### Calculated band gaps for crystals of space group I4/mmm that contain oxygen

Here you will find calculated values of the band gaps for 13 crystals of space group I4/mmm that contain oxygen. The calculations were done with WC in Quantum ESPRESSO 7.5. All crystal structures in this set come from an earlier relaxation with PBEsol. Unlike the other columns, the mean atomic mass was not calculated but taken from the formula of each crystal.

```
crystal	mean atomic mass (u)	band gap (eV)
Zr4HfO10	46.89	3.37
Ba2SnO4	65.34	2.70
Hf2Pb3O7	90.88	2.01
Zr2Pb3O7	76.34	2.01
Sc2SO2	30.79	1.75
Ta2O5	63.13	1.65
Ba2PbO4	77.98	1.38
Nb2O5	37.97	1.00
Bi2SO2	96.40	0.77
Zr4GeO10	39.83	0.15
Sr2RuO4	48.62	0.00
Sr2RhO4	48.88	0.00
Sr2MoO4	47.88	0.00
```

Among the crystals, 3 contain strontium. Their mean band gap is 0.00 eV, compared with 1.68 eV for the others. Knowing the mean atomic mass of a crystal in this set does not tell you much about its band gap.